### Calculated values of change in volume per atom and distance to the site's neighbours for phosphorus-doped crystals that contain oxygen

The table below lists the change in volume per atom and distance to the site's neighbours of 8 phosphorus-doped crystals that contain oxygen. I calculated all values with MACE-MPA-0 in MACE 0.3.16.

```
crystal    crystal structure                     defect  change in volume (%)  mean distance to neighbours (Å)
MgMoO4                  C2/m  P-doped, cell of 48 atoms                   3.1                           2.1729
BiSeO                 I4/mmm  P-doped, cell of 30 atoms                  -0.8                           2.2594
Bi2SO2                I4/mmm  P-doped, cell of 25 atoms                   4.9                           2.6072
In2Ge2O7               Fd-3m  P-doped, cell of 44 atoms                   3.9                           2.2695
ZnCoPt2O4               P2/m  P-doped, cell of 32 atoms                   2.6                           2.2358
TiO2                    Pnma  P-doped, cell of 24 atoms                   6.3                           2.3242
In2O3                   R-3c  P-doped, cell of 30 atoms                   3.4                           2.4511
Ta2O5                   Cmmm  P-doped, cell of 28 atoms                   2.7                           2.0388
```

Of all the crystals here, P-doped TiO2 has the largest change in volume per atom (6.3 %), while P-doped BiSeO has the smallest (-0.8 %). Crystals with a larger change in volume per atom mostly have a larger distance to the site's neighbours as well. The tendency does not hold for P-doped MgMoO4 and P-doped BiSeO. The change in volume per atom of P-doped MgMoO4 is 3.1 % and that of P-doped BiSeO is -0.8 %, but the distance to the site's neighbours of P-doped MgMoO4, 2.1729 Å, is smaller than the 2.2594 Å of P-doped BiSeO.